# Crystals that contain germanium: density of states near the Fermi level and formation energy from calculation

Using CP2K, the density of states near the Fermi level and formation energy of the 8 crystals that contain germanium collected in this table were computed with PBE. As for the mean atomic mass, it is fixed by the formula and does not depend on the calculations.

```
crystal     structure  mean atomic mass (u)  DOS within 0.2 eV of the Fermi level (states/eV per atom)  formation energy (eV/atom)
NaAlGe         P4/nmm                    41                                                       0.15                       -0.19
Co3PdSi3Ge         Pm                    55                                                       0.36                       -0.38
Si3Ge4Sn         P3m1                    62                                                       0.09                        0.08
Si3Ge3Sn4         R3m                    78                                                       0.10                        0.15
NiPd2RuGe4         Pm                    83                                                       0.37                       -0.30
Hf2Si3Ge           C2                    86                                                       0.31                       -0.51
ZrHfSiGe         Pmmm                    93                                                       0.41                       -0.53
NiPtGe       P6_3/mmc                   109                                                       0.66                       -0.21
```

Crystals with a higher mean atomic mass tend to have a higher density of states near the Fermi level as well. An exception is Si3Ge4Sn: its mean atomic mass (62 u) is higher than that of NaAlGe (41 u), yet its density of states near the Fermi level, 0.09 states/eV per atom, is lower than that of NaAlGe (0.15 states/eV per atom). At the upper end of the range of density of states near the Fermi level lies NiPtGe with 0.66 states/eV per atom, and at the lower end Si3Ge4Sn with 0.09 states/eV per atom.